The following table summarises the effective electron mass and mean nearest-neighbour distance obtained so far for 10 crystals of space group P4/mmm. Every value comes from a calculation with r2SCAN, run in VASP 6.6.1.

| crystal | electron mass (mₑ) | mean nearest-neighbour distance (Å) |
|---|---|---|
| RbHf2GaO6 | 0.48 | 2.06 |
| CsLaSn2O6 | 0.21 | 2.22 |
| CsPbBr2Cl | 0.23 | 3.14 |
| CsCd4P3 | 0.26 | 2.80 |
| BaCaSn2O6 | 0.22 | 2.19 |
| Ba2Zr3SnO9 | 0.95 | 2.26 |
| Mg2TeS | 0.28 | 2.79 |
| SrCaTi2O6 | 0.60 | 2.10 |
| BaSr2Zr3O9 | 0.52 | 2.25 |
| CaTiSO2 | 0.48 | 2.20 |

The mean nearest-neighbour distance ranges from 2.06 Å for RbHf2GaO6 up to 3.14 Å for CsPbBr2Cl. We see no clear relation between the effective electron mass and the mean nearest-neighbour distance in this table.